## Calculated minimum direct gap, volume per atom and formation energy of crystals of four elements

Calculated values of minimum direct gap, volume per atom and formation energy for 12 crystals of four elements follow. Method: LDA. Program: VASP.

| crystal | minimum direct gap (eV) | volume per atom (Å³) | formation energy (eV/atom) |
|---|---|---|---|
| TaVCdO6 (P-1) | 2.1 | 12.18 | -2.58 |
| La2Sc2InN5 (C2/m) | 0.9 | 13.86 | -1.45 |
| Zn4CdGeO6 (R3) | 2.0 | 12.25 | -1.58 |
| NbVIn2O8 (P2) | 2.2 | 11.24 | -2.50 |
| ZnAlBS4 (I-4) | 3.0 | 17.88 | -0.86 |
| HfSiSnO6 (P2) | 3.5 | 19.62 | -2.71 |
| Bi2TeSeS (R3m) | 0.7 | 28.04 | -0.30 |
| BaCaZr2O6 (Fm-3m) | 3.2 | 13.96 | -3.60 |
| NaAlSeS (R3m) | 0.9 | 24.46 | -0.96 |
| ZrHf2Ge3O9 (P4/mmm) | 1.7 | 13.18 | -2.45 |
| CaPt3PbO8 (R3m) | 0.6 | 13.47 | -1.38 |
| ZrHf2TiO8 (P-42m) | 3.4 | 10.36 | -3.83 |

Of these crystals, HfSiSnO6 has the largest minimum direct gap, at 3.5 eV, and CaPt3PbO8 the smallest minimum direct gap, at 0.6 eV. Crystals with a higher formation energy mostly have a smaller minimum direct gap. Against this, ZnAlBS4 has a higher formation energy than ZrHf2Ge3O9 (-0.86 eV/atom against -2.45 eV/atom) but a larger minimum direct gap (3.0 eV against 1.7 eV).

LDA usually gives volumes slightly smaller than measured, and so densities slightly too high. These calculations say nothing about whether every crystal listed can be made. Some of them exist only on paper.